### Computed values of mean nearest-neighbour distance, minimum optical phonon frequency and elastic constant C12 in crystals of space group P-43m

This table covers 8 crystals of space group P-43m. For each crystal it gives mean nearest-neighbour distance, minimum optical phonon frequency and elastic constant C12. The values come from LDA calculations run in GPAW.

| crystal | mean nearest-neighbour distance (Å) | min. optical phonon at Γ (cm⁻¹) | C12 (GPa) |
|---|---|---|---|
| SnC7 | 1.69 | 311.29 | 172 |
| Si7Ge | 2.35 | 111.41 | 63 |
| Al4AsP3 | 2.37 | 115.31 | 66 |
| Al4As3P | 2.40 | 95.98 | 60 |
| TiSi3Ge4 | 2.41 | 67.57 | 65 |
| In4SbP3 | 2.57 | 54.63 | 49 |
| Cu3SbTe4 | 2.66 | 47.31 | 45 |
| Na2Zn3Te4 | 2.72 | 54.56 | 30 |

- Crystals with a higher minimum optical phonon frequency mostly have a higher elastic constant C12 as well.
- The tendency does not hold for every pair. For Si7Ge, the minimum optical phonon frequency is higher than for TiSi3Ge4 (111.41 cm⁻¹ and 67.57 cm⁻¹), but the elastic constant C12 is lower (63 GPa and 65 GPa).
- For SnC7, the elastic constant C12 is 172 GPa. No other crystal in the table reaches this value. At the other end, Na2Zn3Te4 has the lowest elastic constant C12, 30 GPa.